Calculated ionisation energy, minimum direct gap and electron affinity for films with (100) faces

The numbers below are calculated, not measured. They give ionisation energy, minimum direct gap and electron affinity for 11 films with (100) faces, from PBE+D3(BJ) runs in SIESTA 5.4.2. The structures were relaxed with PBEsol before these calculations.

| crystal | crystal structure | film | ionisation energy (eV) | minimum direct gap (eV) | electron affinity (eV) |
|---|---|---|---|---|---|
| GeO2(100) | rutile | 11.1 Å | 8.17 | 1.92 | 6.25 |
| AlGa2As3(100) | Imm2 | 10.1 Å | 4.99 | 1.31 | 4.17 |
| AlIn2P3(100) | Imm2 | 8.1 Å | 5.26 | 1.64 | 3.83 |
| SiGeN2O(100) | P2_1 | 9.6 Å | 6.71 | 3.00 | 3.85 |
| Al5As2P3(100) | Imm2 | 7.9 Å | 5.48 | 1.34 | 4.17 |
| MgZn3S4(100) | Pmn2_1 | 5.7 Å | 6.02 | 3.31 | 2.71 |
| RbGeCl3(100) | P2_1/m | 5.5 Å | 6.22 | 3.98 | 2.24 |
| MgCd4Se5(100) | I-4m2 | 6.4 Å | 5.53 | 1.82 | 3.71 |
| BaLa2Cl8(100) | C2/m | 4.2 Å | 7.05 | 3.80 | 3.25 |
| Cs3I2Br(100) | Cmmm | 12.6 Å | 4.56 | 3.70 | 0.86 |
| Al2GaAs3(100) | I-4m2 | 10.1 Å | 5.07 | 1.24 | 4.30 |

The minimum direct gap ranges from 1.24 eV for Al2GaAs3(100) to 3.98 eV for RbGeCl3(100). Minimum direct gap and electron affinity tend to go opposite ways. Where the minimum direct gap is larger, the electron affinity is usually smaller. It doesn't hold for every pair. GeO2(100) has a minimum direct gap of 1.92 eV and AlGa2As3(100) one of 1.31 eV. Still, the electron affinity of GeO2(100) (6.25 eV) is larger than that of AlGa2As3(100) (4.17 eV). The mean minimum direct gap is 1.38 eV for the 4 crystals that contain aluminium. For all others it is 3.08 eV.